## Crystals that contain bismuth: elastic constant C44, Debye temperature and Fermi velocity

In the table below, 6 crystals that contain bismuth are listed together with their elastic constant C44, Debye temperature and Fermi velocity, which were calculated with PBEsol using the unnamed code.

| crystal | structure | C44 (GPa) | elastic Debye temperature (K) | mean Fermi velocity (×10⁵ m/s) |
|---|---|---|---|---|
| YBi | rock salt | 19.6 | 212 | 7.39 |
| LiMgBi | half-Heusler | 24.0 | 198 | 6.54 |
| LaBi | rock salt | 16.1 | 188 | 5.16 |
| MgCuBi | half-Heusler | 37.3 | 247 | 7.73 |
| AgPtBi2 | P-3m1 | 29.0 | 162 | 7.70 |
| Ti2TaBi | P4/mmm | 74.0 | 314 | 3.29 |

No consistent connection is found between the Fermi velocity and the Debye temperature of the crystals listed. MgCuBi and AgPtBi2 have nearly the same Fermi velocity (7.73 ×10⁵ m/s and 7.70 ×10⁵ m/s), but clearly different values of the Debye temperature (247 K and 162 K). The highest Fermi velocity in the table is found for MgCuBi (7.73 ×10⁵ m/s), the lowest for Ti2TaBi (3.29 ×10⁵ m/s).